# Results on Debye temperature, Poisson's ratio, Young's modulus and lattice parameter a for crystals of space group P-43m that contain sulfur

Below are the Debye temperature, Poisson's ratio, Young's modulus and lattice parameter a of 11 crystals of space group P-43m that contain sulfur. All values come from PBEsol calculations run in the unnamed plane-wave code.

```
crystal  elastic Debye temperature (K)  Poisson's ratio  Young's modulus (GPa)   a (Å)
Hg4Te3S                            128            0.383                  31.85  6.3538
Hg4TeS3                            148            0.383                  38.00  6.0372
Hg3PbS4                            112            0.436                  20.24  6.0338
Li3NbS4                            206            0.261                  16.35  6.0180
Li3VS4                             219            0.287                  15.86  5.8879
TaCu3S4                            283            0.243                  69.53  5.4325
FeCu3S4                            290            0.286                  57.91  5.2552
Zn3BeS4                            409            0.291                 103.88  5.2267
BeCu3S4                            360            0.354                  84.41  5.0510
Be3CuS4                            391            0.379                  68.87  4.9177
Be4SO3                            1024            0.223                 278.65  4.0882
```

Looking across the table, lattice parameter a tends to fall as Debye temperature rises, although the trend is not strict. Against this trend, Hg4Te3S has a higher Debye temperature than Hg3PbS4 (128 K and 112 K), but its lattice parameter a of 6.3538 Å is larger than the 6.0338 Å of Hg3PbS4. At 6.3538 Å, the lattice parameter a of Hg4Te3S is the largest in the set, while Be4SO3 comes lowest with 4.0882 Å. For the rest of the table the mean lattice parameter a is 5.8598 Å, whereas the 4 crystals that contain beryllium average 4.8209 Å.